**Crystals with the antifluorite structure: computed bulk modulus and band gap**

We calculated the bulk modulus and band gap of 9 crystals with the antifluorite structure. The method was PBEsol+D3(BJ), and the program was the unnamed code. The results are in the table. The mean atomic mass in the table followed directly from each formula.

| crystal | mean atomic mass (u) | bulk modulus (GPa) | band gap (eV) |
|---|---|---|---|
| Rb2S | 67.67 | 20 | 2.1 |
| Na2Te | 57.86 | 24 | 2.2 |
| Li2Te | 47.16 | 31 | 2.2 |
| K2S | 36.75 | 23 | 2.5 |
| Li2Se | 30.95 | 40 | 2.8 |
| Na2S | 26.01 | 34 | 2.6 |
| Na2O | 20.66 | 55 | 2.2 |
| Be2C | 10.01 | 215 | 1.1 |
| Li2O | 9.96 | 92 | 5.0 |

We saw a tendency in the table. Where the bulk modulus was higher, the mean atomic mass was mostly lower. The tendency failed for Na2Te and K2S. Na2Te had a higher bulk modulus (24 GPa against 23 GPa). But its mean atomic mass of 57.86 u was higher than the 36.75 u of K2S.

The highest bulk modulus belonged to Be2C. It came to 215 GPa. The lowest belonged to Rb2S, at 20 GPa. In Na2S 34 GPa, K2S 23 GPa, Rb2S 20 GPa, one element moved down its group. The bulk modulus fell without a break. Measured band gaps are usually larger than those from PBEsol+D3(BJ).